# The maximum zone-centre phonon frequency without LO shift, density and minimum optical phonon frequency of crystals of space group P4/mmm that contain nitrogen

In this section we look at 12 crystals of space group P4/mmm that contain nitrogen, whose maximum zone-centre phonon frequency without LO shift, density and minimum optical phonon frequency were calculated with LDA in VASP and are given in the table below. The mean atomic mass listed in the table follows from the formula of each crystal and does not depend on the calculations.

```
crystal,"max. phonon at Γ, no LO shift (cm⁻¹)",density (g/cm³),min. optical phonon at Γ (cm⁻¹),mean atomic mass (u)
LaLuN2,432,9.2,-441.35,85.47
YInN2,476,7.3,116.94,57.94
TaMoN2,490,12.6,-330.11,76.23
TaNbN2,502,12.1,-248.09,75.47
ScInN2,520,6.7,151.75,46.95
ZrHfN2,539,10.9,180.74,74.43
ScGaN2,570,5.8,115.59,35.67
Li5ScTeN2,696,2.9,108.26,26.14
Li5InTeN2,794,3.6,103.24,33.90
Li5GaTeN2,827,3.2,83.78,28.89
Li5AlTeN2,828,2.8,106.06,24.14
Al5GaN6,831,4.8,160.37,24.06
```

The table suggests that the mean atomic mass generally follows the density: crystals whose density is higher mostly have a mean atomic mass that is higher too. The tendency does not hold for TaNbN2 and LaLuN2. With a higher density (12.1 g/cm³ against 9.2 g/cm³), TaNbN2 still has a lower mean atomic mass (75.47 u against 85.47 u). The atoms of LaLuN2 occupy more room than those of TaNbN2, at 15.4 Å³ per atom against 10.3 Å³. Because density equals mean atomic mass divided by volume per atom, this is why LaLuN2 is less dense even though its atoms are heavier. Averaging over the 4 crystals that contain tellurium, we obtain a density of 3.1 g/cm³, whereas the rest of the table gives 8.7 g/cm³. We should keep in mind that volumes from LDA tend to be slightly smaller than measured, which makes the densities slightly too high. As we read down the table of phonon frequencies, we should keep in mind that a negative value denotes an imaginary frequency, and that this signals an unstable structure in the form considered.